This table lists the minimum optical phonon frequency, mean nearest-neighbour distance and density of 13 crystals that contain sulfur, which I calculated with PET-OMat-S in UPET.

| crystal | min. optical phonon at Γ (cm⁻¹) | mean nearest-neighbour distance (Å) | density (g/cm³) |
|---|---|---|---|
| NaCuH2S2 (Pccm) | -70.5 | 1.7711 | 2.5 |
| V2MnCuS7 (C2) | 51.8 | 2.2441 | 3.3 |
| Sc2VS4Cl2 (I4/mmm) | -87.4 | 2.3937 | 2.2 |
| Mg2Zn3SeS4 (R3m) | 38.5 | 2.4017 | 3.4 |
| Ga4TeSeS2 (Pm) | 47.9 | 2.4144 | 4.2 |
| MgAl2S4 (spinel) | 130.8 | 2.4347 | 2.6 |
| BaPtS3 (P6_3/mmc) | -30.5 | 2.5976 | 5.8 |
| In2GeTe2S2 (Imm2) | -134.1 | 2.6002 | 5.5 |
| Zn5Te4S (I4/mmm) | -132.8 | 2.6473 | 6.0 |
| Hg4Se3S (P-43m) | 20.4 | 2.6549 | 7.5 |
| La2MgS4 (spinel) | 27.8 | 2.6568 | 3.6 |
| Y2GeS4 (I-4m2) | -117.3 | 2.7132 | 3.8 |
| InAuSeS (R3m) | -53.2 | 2.7501 | 8.2 |

Crystals with a higher density mostly have a larger mean nearest-neighbour distance as well. Against this tendency, the mean nearest-neighbour distance of BaPtS3 (2.5976 Å) is smaller than that of La2MgS4 (2.6568 Å), although BaPtS3 has a higher density (5.8 g/cm³ against 3.6 g/cm³). Of all the crystals here, InAuSeS has the largest mean nearest-neighbour distance (2.7501 Å) and NaCuH2S2 the smallest mean nearest-neighbour distance (1.7711 Å).

Negative values in the frequency column are imaginary frequencies. They show that the structure, as given, is not stable.